The following table holds calculated values of the net spin moment per atom, density of states near the Fermi level and degree of spin polarisation near the Fermi level for 12 crystals of two elements. The calculations were done with revPBE in FLEUR. The crystal structures had been relaxed with PBE before these calculations were made.

| crystal | structure | net moment per atom (μB) | DOS within 0.2 eV of the Fermi level (states/eV per atom) | degree of spin polarisation (%) |
|---|---|---|---|---|
| FeIr3 | Cu3Au type | 0.79 | 1.192 | 34.1 |
| MnGa | P4/mmm | 1.25 | 0.469 | 28.0 |
| TiSi2 | fluorite | 0.06 | 1.100 | 9.7 |
| NdPt5 | P6/mmm | 0.52 | 3.396 | 78.9 |
| FeCo | CsCl type | 2.27 | 0.667 | 54.2 |
| ScCo2 | cubic Laves | 0.61 | 1.079 | 53.6 |
| ZrMn2 | cubic Laves | 0.51 | 1.061 | 43.1 |
| Co5Ru | P2/m | 1.43 | 1.346 | 46.9 |
| FePd | CsCl type | 1.71 | 1.369 | 83.3 |
| CoRu7 | Pmmm | 0.15 | 1.189 | 6.6 |
| MnSi | P2_13 | 0.48 | 0.593 | 56.5 |
| CoCu2 | I4/mmm | 0.55 | 0.797 | 61.2 |

The density of states near the Fermi level is highest for NdPt5 (3.396 states/eV per atom) and lowest for MnGa (0.469 states/eV per atom). No clear relation between the degree of spin polarisation near the Fermi level and the density of states near the Fermi level can be seen in this table.